## Density of states near the Fermi level and Fermi velocity across crystals of four elements

Each row is one of 6 crystals of four elements. The columns give density of states near the Fermi level and Fermi velocity. Every value was calculated with LDA, using FLEUR MaX-R8.1. All crystal structures come from an earlier relaxation with rev-vdW-DF2.

| crystal | DOS within 0.2 eV of the Fermi level (states/eV per atom) | mean Fermi velocity (×10⁵ m/s) |
|---|---|---|
| RuBPN (P-6m2) | 0.55 | 3.0 |
| TlAuAsCl (P3m1) | 0.55 | 3.1 |
| CdSnBiSb (Pmm2) | 0.46 | 6.9 |
| SnPbSbCl (Amm2) | 0.34 | 6.9 |
| SnPbSbF (Amm2) | 0.42 | 6.2 |
| SnPbSbH (Amm2) | 0.40 | 10.2 |

The 3 crystals that contain lead have a mean density of states near the Fermi level of 0.39 states/eV per atom. The others average 0.52 states/eV per atom. The Fermi velocity and the density of states near the Fermi level tend to move in opposite directions. Crystals with a higher Fermi velocity mostly have a lower density of states near the Fermi level. CdSnBiSb and SnPbSbF form an exception. CdSnBiSb has a higher Fermi velocity (6.9 ×10⁵ m/s against 6.2 ×10⁵ m/s). Its density of states near the Fermi level is higher all the same (0.46 states/eV per atom against 0.42 states/eV per atom).